## Ionisation energy, electron affinity and minimum direct gap for a set of films that contain germanium

For 16 films that contain germanium, the ionisation energy, electron affinity and minimum direct gap were calculated with HSE06@PBE, using GPAW, and are collected in the table that follows. Before these calculations, the structures were relaxed with a different method, LDA.

```
crystal,crystal structure,film,ionisation energy (eV),electron affinity (eV),minimum direct gap (eV)
MgGeN2(100),Pna2_1,13.7 Å,5.7,2.95,2.809
Ge2SiN4(010),P2_1/m,7.5 Å,6.7,4.49,2.222
SiGe4(100),C2/m,"17.1 Å, H-capped",4.7,3.40,1.485
Ge3N4(0001),P6_3/m,7.7 Å,6.8,4.74,2.028
SiGe3(11-20),R3m,"9.8 Å, H-capped",4.7,3.13,1.605
SiGeSnN4(010),P2_1/m,4.7 Å,6.5,5.46,1.110
ZnGeN2(100),Pna2_1,5.4 Å,6.6,3.74,2.869
GeSnS2(010),Cm,7.7 Å,4.9,3.66,1.283
SiGeN2O(100),P2_1,14.3 Å,7.7,3.02,4.835
Cs2GeCl6(111),Fm-3m,5.7 Å,7.5,3.72,3.803
SiGe(001),Pmma,"5.5 Å, H-capped",5.6,3.02,2.616
Zn2GeS4(101),I-42m,9.3 Å,7.0,3.18,3.782
Si2Ge3Sn(010),Imm2,"12.0 Å, H-capped",4.5,3.27,1.186
MgGeO3(11-20),R-3,9.8 Å,8.3,3.78,4.525
GeO2(0001),P3_221,11.3 Å,9.6,4.66,4.977
GeSnTe2(010),Cm,4.3 Å,4.5,3.66,0.991
```

A higher ionisation energy is generally accompanied by a larger minimum direct gap in this table. The tendency does not hold in every case. Compare SiGeSnN4(010) and SiGe3(11-20): the former has the higher ionisation energy (6.5 eV against 4.7 eV), but its minimum direct gap is smaller (1.110 eV against 1.605 eV). With ionisation energies of 6.5 eV and 6.6 eV, SiGeSnN4(010) and ZnGeN2(100) are almost alike in this respect, yet the minimum direct gap is 1.110 eV for the one and 2.869 eV for the other.